## Band gap, surface energy, mean nearest-neighbour distance and ionisation energy for a set of films that contain oxygen

For 7 films that contain oxygen, the band gap, surface energy, mean nearest-neighbour distance and ionisation energy were calculated with PBE, using Quantum ESPRESSO 7.5, and the results are collected in the following table.

```
crystal          crystal structure    film  band gap (eV)  surface energy (J/m²)  mean nearest-neighbour distance (Å)  ionisation energy (eV)
BaO2(001)                   I4/mmm  13.8 Å           2.43                    0.2                                1.907                   4.378
ZrTiPb2O6(010)                Amm2  12.0 Å           2.45                    0.6                                2.028                   5.290
AlIn2Cu3O6(100)               C2/m   7.1 Å           0.17                    1.6                                1.867                   5.590
ZnO(10-10)                wurtzite   5.7 Å           1.34                    0.8                                1.896                   5.863
ZnSnO3(100)                   C2/m   6.3 Å           0.63                    0.6                                1.979                   6.221
Sc2O3(0001)                  P-3m1  11.1 Å           3.83                    0.4                                2.120                   6.957
TiO2(100)                 P4_2/mnm  11.6 Å           2.07                    0.6                                1.885                   7.608
```

Of the crystals listed, Sc2O3(0001) has the largest band gap (3.83 eV), while AlIn2Cu3O6(100) has the smallest band gap (0.17 eV). A tendency can be seen in the table: where the band gap is larger, the mean nearest-neighbour distance is usually larger too. An exception to this is found in TiO2(100) and ZnSnO3(100). The band gap of TiO2(100) is larger (2.07 eV against 0.63 eV), yet its mean nearest-neighbour distance is smaller, at 1.885 Å compared with 1.979 Å.